## Crystals of space group Pnma that contain phosphorus: volume per atom and density

This table holds calculated volume per atom and density for 9 crystals of space group Pnma that contain phosphorus. The calculations used PBEsol as implemented in Quantum ESPRESSO. Mean atomic mass: from the formula, not computed.

| crystal | volume per atom (Å³) | density (g/cm³) | mean atomic mass (u) |
|---|---|---|---|
| MnP | 11.06 | 6.447 | 42.96 |
| CrP | 11.73 | 5.872 | 41.48 |
| CoWP | 11.83 | 12.805 | 91.25 |
| Ru2P | 12.90 | 10.000 | 77.70 |
| WPO5 | 14.19 | 4.929 | 42.12 |
| WP | 14.27 | 12.498 | 107.41 |
| MgCuP | 14.45 | 4.551 | 39.61 |
| ZrNbP | 16.63 | 7.162 | 71.70 |
| Ca3PN | 20.34 | 2.697 | 33.04 |

CoWP has the highest density in the table (12.805 g/cm³), and Ca3PN has the lowest density (2.697 g/cm³). In most cases, the mean atomic mass is higher where the density is higher.

CrP has a higher density than WPO5 (5.872 g/cm³ against 4.929 g/cm³). Its mean atomic mass is nevertheless lower: 41.48 u against 42.12 u. Why WPO5 is less dense than CrP despite heavier atoms: they take up more room (14.19 Å³ per atom against 11.73 Å³). Averaged over the 3 crystals that contain tungsten, the density is 10.077 g/cm³. Averaged over the others, it is 6.122 g/cm³.